This table covers 6 crystals of space group Pm-3m. Its columns hold the lattice parameter a, density and formation energy, which we obtain from SevenNet-0+D3(BJ) calculations in SevenNet. The formula fixes the mean atomic mass, so no calculation enters it.

```
crystal   a (Å)  mean atomic mass (u)  density (g/cm³)  formation energy (eV/atom)
SrB6     4.1681                    22             3.50                       −0.51
CsRb3H4  6.0881                    49             2.89                       −0.26
Ca3PbO   4.8039                    69             5.14                       −1.67
Cs3RbH4  6.2305                    61             3.35                       −0.26
Ca3SnO   4.7764                    51             3.88                       −1.78
Ca3GeO   4.6798                    42             3.38                       −1.70
```

- Of all entries, Cs3RbH4 shows the largest lattice parameter a (6.2305 Å), while SrB6 shows the smallest lattice parameter a (4.1681 Å).
- Crystals with a larger lattice parameter a mostly have a higher mean atomic mass as well.
- Compare CsRb3H4 and Ca3PbO. The lattice parameter a of CsRb3H4 is larger, 6.0881 Å against 4.8039 Å, but its mean atomic mass is lower: 49 u against 69 u.
- Splitting the table, we find a mean lattice parameter a of 4.7534 Å among the 3 crystals that contain calcium and 5.4956 Å among the remaining ones.
- The series Ca3GeO 4.6798 Å, Ca3SnO 4.7764 Å, Ca3PbO 4.8039 Å changes one element down a group, and the lattice parameter a grows with each step.